### Table of volume per atom and formation energy for crystals of space group P31m

For 11 crystals of space group P31m, the volume per atom and formation energy were calculated with MACE-MPA-0+D3(BJ), using MACE 0.3.16, and are given below. The mean atomic mass was taken from the formula and was not calculated.

```
crystal	volume per atom (Å³)	formation energy (eV/atom)	mean atomic mass (u)
SiGeBi2Te6	32.07	-0.1682	128
Al5InSb6	29.77	-0.0751	82
Ga3In9Te2Se9S	29.23	-0.4758	93
Al2GaIn9Se12	28.86	-0.5273	88
Ga3In9TeSe9S2	28.59	-0.5052	89
Al5InAs6	23.67	-0.3756	58
Al5InP6	21.10	-0.5018	36
MgZn5O6	12.09	-1.7887	37
AlGa5N6	11.26	-0.7892	38
Al5InN6	11.16	-1.2881	28
AlB5N6	6.44	-1.2237	14
```

- Crystals with a higher mean atomic mass mostly had a larger volume per atom as well.
- Ga3In9TeSe9S2 and Al5InSb6 went against this. With a mean atomic mass of 89 u, Ga3In9TeSe9S2 exceeded Al5InSb6, at 82 u, yet the volume per atom of Ga3In9TeSe9S2 was 28.59 Å³ and thus smaller than the 29.77 Å³ of Al5InSb6.
- In the comparison of AlGa5N6 with Al5InP6, the tendency was broken as well. The mean atomic mass of AlGa5N6 was higher than that of Al5InP6 (38 u against 36 u), but its volume per atom was smaller (11.26 Å³ against 21.10 Å³).
- The 3 crystals that contain nitrogen had a mean volume per atom of 9.62 Å³, the others one of 25.67 Å³.
- Of the crystals in the table, SiGeBi2Te6 had the largest volume per atom, at 32.07 Å³, and AlB5N6 the smallest, at 6.44 Å³.